### Outward shift of the neighbours, defect formation energy, density of states near the Fermi level and maximum shift of a host atom calculated for point defects in crystals that contain tantalum

The following table reports calculated outward shift of the neighbours, defect formation energy, density of states near the Fermi level and maximum shift of a host atom for 9 point defects in crystals that contain tantalum, obtained with PBEsol in VASP.

```
crystal     crystal structure                                                       defect  mean outward shift of neighbours (Å)  defect formation energy (eV)  DOS within 0.4 eV of the Fermi level (states/eV per atom)  max. shift of a host atom (Å)
Ta2CoNiSi2                R3m  Ni-on-Si antisite (next to 3 Co and 1 Ni), cell of 24 atoms                                 0.092                           0.4                                                       0.16                            0.1
TiTaNbC3                 P3m1                                 Nb vacancy, cell of 23 atoms                                 0.034                           5.9                                                       0.27                            0.1
HfTa2C3                I4/mmm                          Hf-on-Ta antisite, cell of 30 atoms                                 0.029                          -0.9                                                       0.28                            0.0
TaSiC2                    R3m                                 Si vacancy, cell of 27 atoms                                 0.343                           3.8                                                       0.28                            0.4
TiTa2NbC4                 R3m                                 Ti vacancy, cell of 31 atoms                                 0.052                           6.8                                                       0.30                            0.1
Ta3NbC4                  Pmmm            Nb-on-Ta antisite (site 1 of 2), cell of 32 atoms                                 0.010                           0.0                                                       0.32                            0.0
Ta2NbC3                 P-3m1          C vacancy (next to 3 Nb and 3 Ta), cell of 23 atoms                                 0.039                           0.6                                                       0.36                            0.0
TaP4                     C2/c           P vacancy (next to 2 P and 2 Ta), cell of 29 atoms                                -0.080                           2.6                                                       0.40                            0.3
TaNb3AsP3                Pmm2                   Nb vacancy (next to 6 P), cell of 31 atoms                                -0.041                           4.9                                                       0.42                            0.1
```

Among the crystals considered, the Si vacancy in TaSiC2 has the largest outward shift of the neighbours (0.343 Å), whereas the P vacancy in TaP4 has the smallest outward shift of the neighbours (-0.080 Å). In general, the outward shift of the neighbours decreases as the density of states near the Fermi level increases, so that a higher density of states near the Fermi level mostly goes with a smaller outward shift of the neighbours. This trend is not without exceptions. The Ti vacancy in TiTa2NbC4 has a higher density of states near the Fermi level than the Nb vacancy in TiTaNbC3 (0.30 states/eV per atom against 0.27 states/eV per atom), yet its outward shift of the neighbours is larger (0.052 Å against 0.034 Å). Each defect is neutral, and its energy is stated for atoms exchanged with the pure elements.